Calculated density, net spin moment per atom and volume per atom of crystals that contain nickel

We report the density, net spin moment per atom and volume per atom of 9 crystals that contain nickel, calculated at the PBE level with Quantum ESPRESSO. PBE generally yields volumes slightly larger than measured, and hence densities that are slightly too low.

```
crystal     structure  density (g/cm³)  net moment per atom (μB)  volume per atom (Å³)
KNiF3          P4/mmm             3.81                     0.000                  13.5
Ti2ZnNiO6          R3             5.03                     0.200                  10.4
AlNiCuRu        F-43m             8.18                     0.245                  12.7
FeNiB            Fmmm             7.78                     0.660                   8.9
Co3NiCu2         C2/m             8.94                     0.933                  11.2
FeNi2Pt         P-6m2            12.12                     1.072                  12.6
Co2NiPt          P4mm            12.56                     1.167                  12.3
MnCoNiPd         Pmm2             9.03                     1.593                  12.8
MnFe2Co2Ni     P4/mmm             8.10                     2.186                  11.7
```

MnFe2Co2Ni shows the largest net spin moment per atom of the set (2.186 μB). At the other end lies KNiF3, with 0.000 μB. In broad terms, the net spin moment per atom tends to be larger where the density is higher. One exception is FeNi2Pt relative to MnFe2Co2Ni. The density is 12.12 g/cm³ for FeNi2Pt and 8.10 g/cm³ for MnFe2Co2Ni, but the net spin moment per atom of FeNi2Pt, 1.072 μB, is smaller than the 2.186 μB of MnFe2Co2Ni.